## Crystals of space group P3m1 that contain sulfur: lattice parameter a and Debye temperature

This table collects calculated lattice parameter a and Debye temperature for 14 crystals of space group P3m1 that contain sulfur. The calculations were carried out in Quantum ESPRESSO 7.5 with PBEsol.

| crystal | a (Å) | elastic Debye temperature (K) |
|---|---|---|
| YAgS2 | 4.0019 | 237 |
| Zn2TeS | 4.0356 | 265 |
| Zn3CdSeS3 | 3.9040 | 287 |
| Zn2BeSeS2 | 3.7321 | 369 |
| Zn2SeS | 3.8754 | 305 |
| Zn2Cd2SeS3 | 3.9926 | 253 |
| Hg2TeS | 4.3788 | 141 |
| Cd3HgSeS3 | 4.1821 | 190 |
| Zn6Te3Se2S | 4.1027 | 248 |
| Hg2SeS | 4.2474 | 152 |
| Cd2TeS | 4.3532 | 175 |
| MgCdHgS3 | 4.1032 | 213 |
| MgHgS2 | 4.0979 | 208 |
| Mg3Se2S | 4.1265 | 268 |

The Debye temperature ranges from 141 K for Hg2TeS up to 369 K for Zn2BeSeS2. In most cases a higher Debye temperature goes with a smaller lattice parameter a. Mg3Se2S and YAgS2 are a case where the tendency fails, since Mg3Se2S has the higher Debye temperature (268 K compared with 237 K) but a lattice parameter a that is larger (4.1265 Å compared with 4.0019 Å). For the 6 crystals that contain zinc, the average Debye temperature comes to 288 K, against 198 K for the remaining crystals. It should be remembered that these calculations cannot tell us whether every one of these crystals can be made. Some are known only on paper.